For 13 crystals that contain hafnium, the elastic constant C33, shear modulus and volume per atom given below were calculated with PET-OMat-S using UPET 0.3.1.

| crystal | C33 (GPa) | shear modulus (GPa) | volume per atom (Å³) |
|---|---|---|---|
| ZrHfCN (P4/mmm) | 512.18 | 166.23 | 12.34 |
| HfTi2CN2 (P3m1) | 451.56 | 163.40 | 10.58 |
| Zr3HfC3N (R3m) | 426.32 | 162.12 | 12.73 |
| Hf2Nb2AlN5 (I4/mmm) | 472.82 | 149.15 | 10.91 |
| Hf8Al2C3N3 (P3m1) | 314.35 | 119.86 | 14.23 |
| HfV2WN2 (P4mm) | 420.15 | 119.63 | 11.89 |
| HfVO4 (I4_1md) | 365.95 | 97.99 | 11.52 |
| NaLiHfWO6 (R3) | 214.10 | 78.03 | 11.85 |
| HfFePdSi2 (I-4m2) | 318.89 | 76.78 | 14.63 |
| ZrHfFe4 (P-6m2) | 213.67 | 61.15 | 14.23 |
| HfCdSeO2 (P4/mmm) | 110.39 | 49.83 | 18.33 |
| Hf2V (P-3m1) | 189.78 | 41.06 | 19.70 |
| HfSe2 (I-42d) | 16.88 | 5.26 | 35.29 |

ZrHfCN has the highest shear modulus in the table, 166.23 GPa, and HfSe2 the lowest, 5.26 GPa. A higher shear modulus tends to go with a higher elastic constant C33 in this table. Hf8Al2C3N3 and HfVO4 go against this tendency: Hf8Al2C3N3 has the higher shear modulus (119.86 GPa against 97.99 GPa), yet its elastic constant C33, 314.35 GPa, is lower than that of HfVO4, 365.95 GPa. A mean shear modulus of 146.73 GPa holds for the 6 crystals that contain nitrogen, against 58.59 GPa for the rest.